Surface energy, band gap and work function across films that contain tellurium

For 9 films that contain tellurium, surface energy, band gap and work function were calculated with PBEsol, using the unnamed code. The results are tabulated below.

```
crystal         crystal structure    film  surface energy (J/m²)  band gap (eV)  work function (eV)
TiZnTe4(100)                 P2/m   5.9 Å                   0.20          0.000                5.18
TlCu2Te2(100)              I4/mmm   7.8 Å                   0.37          0.000                4.93
Ag4TeSe5(110)                I4/m  12.3 Å                   0.46          0.000                4.77
ReMoTe2S2(110)               Imm2   5.0 Å                   0.63          0.000                4.77
ThBaTe4(110)                 C2/m  17.1 Å                   0.67          0.000                4.47
SnTeSe(11-20)                P3m1  10.3 Å                   0.38          0.000                4.83
BaMo3Te3(0001)             P6_3/m  11.4 Å                   0.86          0.000                3.35
Cu2SnTe3(100)                Imm2   8.6 Å                   0.39          0.000                5.00
RuTeSe(010)                Pmn2_1   6.2 Å                   1.18          0.000                4.74
```

As a rule, the surface energy is lower in crystals whose work function is larger. Compare Cu2SnTe3(100) and TlCu2Te2(100): work function is 5.00 eV and 4.93 eV, surface energy is 0.39 J/m² and 0.37 J/m². So Cu2SnTe3(100) has the larger work function but the higher surface energy. ReMoTe2S2(110) and RuTeSe(010) have nearly the same work function (4.77 eV, 4.74 eV) but clearly different surface energy (0.63 J/m², 1.18 J/m²). Surface energy is highest for RuTeSe(010), at 1.18 J/m², and lowest for TiZnTe4(100), at 0.20 J/m².